For 15 point defects in crystals that contain carbon we list here the distance to the site's neighbours and change in volume per atom, which were obtained from calculations with PBEsol, carried out in VASP 6.6.1.

| crystal | crystal structure | defect | mean distance to neighbours (Å) | change in volume (%) |
|---|---|---|---|---|
| Ti3AlC | Pm-3m | Ge-doped, cell of 40 atoms | 2.899 | -0.35 |
| SrC2S2N2 | C2/c | Y-doped, cell of 28 atoms | 2.381 | -4.33 |
| TiTaC2 | R-3m | 7.14% S | 2.380 | 3.17 |
| Ti6P5C | P2/m | 20% O | 2.251 | -6.79 |
| SnC | zinc blende | 25% B | 2.220 | 3.58 |
| Zr2Ti2C3N | R3m | 12.5% Nb | 2.220 | 0.56 |
| Nb2AsC | P6_3/mmc | 12.5% N | 2.204 | -0.22 |
| TaNb3C4 | Pm-3m | V-doped, cell of 32 atoms | 2.186 | -1.03 |
| CrWCN | Pmm2 | 12.5% V | 2.097 | 0.42 |
| Si2GeC | Cm | 12.5% N | 2.061 | 0.41 |
| NiCO3 | R-3c | Cr-doped, cell of 40 atoms | 1.997 | 0.83 |
| Si3C | P3m1 | 16.7% N | 1.963 | 0.81 |
| TiSiC2 | P3m1 | 25% V, +2% biaxial strain in the (0001) plane | 1.940 | -0.55 |
| CdCO3 | R-3c | 25% B | 1.368 | 0.11 |
| Na2CO3 | C2/m | 25% B | 1.365 | 1.02 |

No clear connection between the change in volume per atom and the distance to the site's neighbours can be made out in this table. The changes in volume per atom range from -6.79 % for Ti6P5C with 20% O up to 3.58 % for SnC with 25% B.